Results for films that contain sodium: ionisation energy, band gap and surface energy

Calculations with r2SCAN in GPAW provided the ionisation energy, band gap and surface energy of 17 films that contain sodium, which are listed in the table below.

| crystal | crystal structure | film | ionisation energy (eV) | band gap (eV) | surface energy (J/m²) |
|---|---|---|---|---|---|
| NaAlGe(100) | P4/nmm | 8.3 Å | 3.29 | 0.190 | 0.6 |
| Na3P(10-10) | P6_3/mmc | 4.3 Å | 2.23 | 0.225 | 0.5 |
| Na3Sb(110) | Fm-3m | 8.0 Å | 3.63 | 0.379 | 0.5 |
| NaZnSb(100) | P4/nmm | 8.8 Å | 3.56 | 0.453 | 0.4 |
| Na3Bi(0001) | P6_3/mmc | 9.6 Å | 2.88 | 0.547 | 0.3 |
| Na3BiO4(100) | I-42m | 7.9 Å | 6.13 | 1.140 | 0.8 |
| NaNO2(010) | Imm2 | 8.1 Å | 6.51 | 2.160 | 0.4 |
| Na2S(111) | antifluorite | 7.5 Å | 4.17 | 2.947 | 0.3 |
| Na2TeO3(100) | Pma2 | 10.6 Å | 4.17 | 3.160 | 0.4 |
| NaHO(010) | P2_1/m | 6.8 Å | 4.43 | 3.303 | 0.5 |
| Cs2NaInCl6(110) | Fm-3m | 11.1 Å | 7.15 | 3.556 | 0.2 |
| NaHS(100) | P2_1/m | 11.3 Å | 5.16 | 3.608 | 0.3 |
| NaH(001) | rock salt | 11.9 Å | 4.41 | 3.830 | 0.2 |
| Na2PtH6(110) | Fm-3m | 5.1 Å | 6.38 | 4.586 | 0.3 |
| NaCNO(11-20) | R3m | 6.9 Å | 6.51 | 5.206 | 0.3 |
| NaCl(001) | rock salt | 14.0 Å | 7.04 | 5.922 | 0.2 |
| NaF(001) | rock salt | 11.4 Å | 7.20 | 6.620 | 0.3 |

Crystals with a larger band gap tend to have a higher ionisation energy as well. One counterexample is NaH(001), whose band gap of 3.830 eV is larger than that of NaNO2(010) (2.160 eV). Its ionisation energy of 4.41 eV is nevertheless lower than the 6.51 eV found for NaNO2(010).